Crystals that contain titanium, minimum direct gap and density

This table holds the calculated minimum direct gap and density of 11 crystals that contain titanium. The calculations were done in SIESTA 5.4.2 at the vdW-DF-C09 level.

| crystal | structure | minimum direct gap (eV) | density (g/cm³) |
|---|---|---|---|
| ZrTi2Pb3O9 | Pmm2 | 2.409 | 8.0 |
| Sr2HfTiO6 | Fm-3m | 2.506 | 6.4 |
| CdTiO3 | I4/mcm | 1.856 | 6.3 |
| BaTiO3 | cubic perovskite | 1.906 | 6.1 |
| NaTi2BiO6 | P4/mmm | 2.325 | 6.0 |
| KLaTi2O6 | Amm2 | 2.080 | 5.2 |
| TiO2 | Pa-3 | 1.758 | 4.6 |
| TiC | zinc blende | 0.363 | 3.8 |
| MgTiSe3 | P4mm | 0.532 | 3.8 |
| TiSnS4 | I-4m2 | 0.302 | 3.5 |
| TiSi4C5 | I-4m2 | 1.030 | 3.3 |

Of all crystals here, TiSnS4 comes out with the smallest minimum direct gap, 0.302 eV. At the other end is Sr2HfTiO6, with 2.506 eV. On the whole, a higher density tends to come with a larger minimum direct gap. CdTiO3 and NaTi2BiO6 go against this tendency. With a density of 6.3 g/cm³, CdTiO3 is above NaTi2BiO6 (6.0 g/cm³), while the minimum direct gap of CdTiO3, 1.856 eV, is smaller than that of NaTi2BiO6, 2.325 eV. If you take only the 7 crystals that contain oxygen, the mean minimum direct gap is 2.120 eV, compared with 0.557 eV for the rest.